For 13 films that contain indium, the table gives the minimum direct gap, mean nearest-neighbour distance and electron affinity as calculated with PBE in VASP.

| crystal | crystal structure | film | minimum direct gap (eV) | mean nearest-neighbour distance (Å) | electron affinity (eV) |
|---|---|---|---|---|---|
| AlGaInAs3(010) | Imm2 | 6.2 Å | 0.86 | 2.52 | 4.7 |
| Ga2In3As2P3(100) | Imm2 | 6.2 Å | 0.88 | 2.51 | 4.6 |
| AlIn2As3(100) | I-4m2 | 6.4 Å | 0.84 | 2.58 | 4.6 |
| In5As4P(100) | I-4m2 | 6.5 Å | 0.86 | 2.64 | 4.4 |
| InP(110) | zinc blende | 16.9 Å | 0.88 | 2.56 | 4.3 |
| Al2GaInN4(010) | Cm | 8.1 Å | 1.36 | 1.90 | 4.1 |
| GaInSb2(11-20) | R3m | 11.4 Å | 0.46 | 2.73 | 4.1 |
| In2SbAs(11-20) | R3m | 9.1 Å | 0.67 | 2.72 | 4.1 |
| GaInSbP(11-20) | P3m1 | 8.5 Å | 0.93 | 2.52 | 3.9 |
| GaIn4Sb5(010) | Cm | 4.6 Å | 1.30 | 2.76 | 3.8 |
| Al2GaIn2P5(010) | Cm | 4.0 Å | 2.12 | 2.35 | 3.7 |
| AlInAs2(11-20) | R3m | 4.2 Å | 1.83 | 2.48 | 3.6 |
| Sc4InN5(110) | I4/mmm | 4.6 Å | 0.99 | 2.16 | 2.7 |

The minimum direct gap tends to fall as the mean nearest-neighbour distance rises. GaIn4Sb5(010) and AlGaInAs3(010) run against this tendency. GaIn4Sb5(010) has the larger mean nearest-neighbour distance, 2.76 Å against 2.52 Å, but its minimum direct gap, 1.30 eV, is larger than the 0.86 eV of AlGaInAs3(010). The mean nearest-neighbour distance is almost equal for GaInSb2(11-20) and GaIn4Sb5(010), at 2.73 Å and 2.76 Å. Their minimum direct gap differs clearly: 0.46 eV against 1.30 eV. In the table, GaIn4Sb5(010) has the largest mean nearest-neighbour distance, at 2.76 Å, and Al2GaInN4(010) has the smallest mean nearest-neighbour distance, at 1.90 Å.